## Elastic constant C12, transverse speed of sound and density of crystals of space group P4/mmm

The following 19 crystals of space group P4/mmm are listed with their elastic constant C12, transverse speed of sound and density, as calculated in SIESTA with PBEsol.

| crystal | C12 (GPa) | transverse speed of sound (km/s) | density (g/cm³) |
|---|---|---|---|
| TaSF2 | 15.7 | 3.0 | 5.472 |
| CsBi | 0.1 | 1.6 | 7.434 |
| SrCuO2 | 125.5 | 3.6 | 5.813 |
| CaHfSO2 | 80.6 | 3.6 | 5.629 |
| Sc5InN6 | 94.4 | 5.4 | 5.108 |
| BaSrBiCl | 29.3 | 1.8 | 5.307 |
| MgSnSe2 | 58.0 | 2.5 | 5.163 |
| Sc3InN4 | 83.7 | 5.1 | 5.456 |
| Cd2SeS | 68.2 | 2.4 | 6.595 |
| CaLiMg2 | 15.5 | 3.4 | 1.575 |
| MgSnTe2 | 50.5 | 2.3 | 5.681 |
| NaAgO | 30.5 | 2.6 | 5.292 |
| MgSnS2 | 64.3 | 3.0 | 4.051 |
| Li2InPTe | 63.3 | 2.1 | 4.414 |
| ZrTiN2 | 207.3 | 5.2 | 6.439 |
| CrWO6 | 57.7 | 4.7 | 5.409 |
| Ba2ZrTaO6 | 90.3 | 3.6 | 7.589 |
| CaCuSe2 | 59.5 | 1.9 | 4.803 |
| Ba2ZrHfO6 | 81.2 | 3.8 | 7.311 |

- Transverse speed of sound and elastic constant C12 tend to rise together: where transverse speed of sound is higher, elastic constant C12 is mostly higher.
- Compare CaLiMg2 and Li2InPTe: transverse speed of sound 3.4 km/s against 2.1 km/s, elastic constant C12 15.5 GPa against 63.3 GPa. Here the higher transverse speed of sound comes with an elastic constant C12 that is lower.
- The transverse speed of sound of Sc5InN6, 5.4 km/s, is the highest in the table. That of CsBi, 1.6 km/s, is the lowest.
- Transverse speed of sound decreases at every step down the group in the series MgSnS2 3.0 km/s, MgSnSe2 2.5 km/s, MgSnTe2 2.3 km/s.